# Point defects in crystals that contain aluminium: calculated distance to the site's neighbours, change in volume per atom and maximum gap near the Fermi level

This table summarises the distance to the site's neighbours, change in volume per atom and maximum gap near the Fermi level of 8 point defects in crystals that contain aluminium. Each value comes from an r2SCAN calculation run in VASP.

| crystal | crystal structure | defect | mean distance to neighbours (Å) | change in volume (%) | max. gap near the Fermi level (eV) |
|---|---|---|---|---|---|
| Al2GaSb3 | I-4m2 | Si-doped, cell of 30 atoms | 2.454 | -1.709 | 1.02 |
| Al7As5P2 | R3m | Sn-doped, cell of 42 atoms | 2.631 | 1.447 | 1.42 |
| Al5GaAs6 | Cm | 6.67% Pb | 2.751 | 2.295 | 0.64 |
| AlGa3Sb4 | Pmm2 | Te-doped, cell of 32 atoms | 2.765 | 1.255 | 0.57 |
| GaAlP2 | P-4m2 | Zn-doped, cell of 32 atoms | 2.362 | -0.152 | 1.87 |
| Li3AlH6 | R-3 | Hg-doped, cell of 40 atoms | 1.917 | 3.795 | 2.42 |
| Al2InAsP2 | P3m1 | 11.1% Cd | 2.552 | -0.299 | 0.95 |
| Al5GaAs2P4 | Cm | 25% C | 2.029 | -8.400 | 1.14 |

Of the crystals listed, Hg-doped Li3AlH6 has the largest maximum gap near the Fermi level (2.42 eV) and Te-doped AlGa3Sb4 the smallest (0.57 eV). The maximum gap near the Fermi level and the distance to the site's neighbours broadly move in opposite directions: crystals with a larger maximum gap near the Fermi level mostly show a smaller distance to the site's neighbours. Sn-doped Al7As5P2 and Si-doped Al2GaSb3 go against this tendency. Sn-doped Al7As5P2 has the larger maximum gap near the Fermi level (1.42 eV against 1.02 eV), yet its distance to the site's neighbours is larger (2.631 Å against 2.454 Å). The 5 crystals that contain gallium have a mean maximum gap near the Fermi level of 1.05 eV, compared with 1.60 eV for the rest.